# Results for point defects in crystals that contain fluorine: maximum atomic spin moment and maximum gap near the Fermi level

Listed are 7 point defects in crystals that contain fluorine with their maximum atomic spin moment and maximum gap near the Fermi level, each calculated with WC in SIESTA 5.4.2.

```
crystal  crystal structure                                     defect  max. spin moment of an atom (μB)  max. gap near the Fermi level (eV)
CaF2              fluorite               Ca vacancy, cell of 23 atoms                               0.2                               7.569
LiAsF6                 R-3                 Si-doped, cell of 32 atoms                               0.2                               4.662
NiSnF6                 R-3                 In-doped, cell of 32 atoms                               1.8                               1.133
H4NF                P6_3mc                 Si-doped, cell of 36 atoms                               0.1                               5.405
CaHF          half-Heusler                  Y-doped, cell of 24 atoms                               0.3                               3.958
CdF2              fluorite               Cd vacancy, cell of 23 atoms                               0.2                               3.434
InBF4                 Pnma  F vacancy (site 2 of 3), cell of 23 atoms                               0.5                               2.042
```

A larger maximum gap near the Fermi level mostly goes with a smaller maximum atomic spin moment. An exception is the Ca vacancy in CaF2: its maximum gap near the Fermi level is larger than that of Si-doped H4NF (7.569 eV against 5.405 eV), yet its maximum atomic spin moment is larger (0.2 μB against 0.1 μB). No crystal in the table exceeds the maximum atomic spin moment of In-doped NiSnF6 (1.8 μB), and none falls below that of Si-doped H4NF (0.1 μB).